Calculations with r2SCAN in VASP were carried out for 19 crystals of three elements. The table gives the resulting mean nearest-neighbour distance and density. The mean atomic mass is derived from the formula alone and does not come from the calculations.

| crystal | structure | mean nearest-neighbour distance (Å) | mean atomic mass (u) | density (g/cm³) |
|---|---|---|---|---|
| LiMg2Tl | Heusler | 2.982 | 64.98 | 5.29 |
| CdHg3S4 | Pm-3m | 2.757 | 105.30 | 8.34 |
| Ti3Al8Mo | Imm2 | 2.694 | 37.95 | 4.08 |
| HgPd2Te3 | P-3m1 | 2.686 | 132.71 | 8.72 |
| Zn5CdTe6 | Cm | 2.658 | 100.41 | 5.63 |
| Hg6Se5S | Cm | 2.638 | 135.87 | 7.76 |
| Mg2SeS | Pmmn | 2.621 | 39.91 | 3.50 |
| LaMgNi4 | F-43m | 2.619 | 66.33 | 7.47 |
| SrEuSi4 | I-4m2 | 2.591 | 58.65 | 4.49 |
| HfSnS4 | P-42_1m | 2.511 | 70.91 | 5.15 |
| BaCuO2 | Cmmm | 2.152 | 58.22 | 6.32 |
| Sc2CdO4 | spinel | 2.136 | 38.05 | 4.81 |
| MgFe3O4 | Pm-3m | 2.129 | 31.98 | 5.50 |
| CaSnO3 | I4/mcm | 2.126 | 41.36 | 5.45 |
| Mg3Ti2O7 | Cmc2_1 | 1.939 | 23.39 | 3.86 |
| Ta3Si5C8 | P-4 | 1.931 | 48.71 | 6.87 |
| TaAlO4 | Cmc2_1 | 1.835 | 45.32 | 6.33 |
| CrSeO6 | P4/mmm | 1.782 | 28.37 | 4.10 |
| AlB2N3 | I-4m2 | 1.649 | 15.10 | 3.44 |

A higher mean atomic mass generally goes together with a larger mean nearest-neighbour distance in this table. The tendency does not hold for HfSnS4 and Ti3Al8Mo. Although the mean atomic mass of HfSnS4 is higher (70.91 u, compared with 37.95 u), its mean nearest-neighbour distance of 2.511 Å is smaller than the 2.694 Å of Ti3Al8Mo. Likewise, Hg6Se5S does not follow the tendency when set beside LiMg2Tl. Its mean atomic mass is higher (135.87 u against 64.98 u for LiMg2Tl), and yet its mean nearest-neighbour distance (2.638 Å) is smaller than that of LiMg2Tl (2.982 Å). For Ti3Al8Mo and Sc2CdO4 the mean atomic mass is 37.95 u and 38.05 u, nearly equal, whereas the mean nearest-neighbour distance is clearly different, 2.694 Å and 2.136 Å.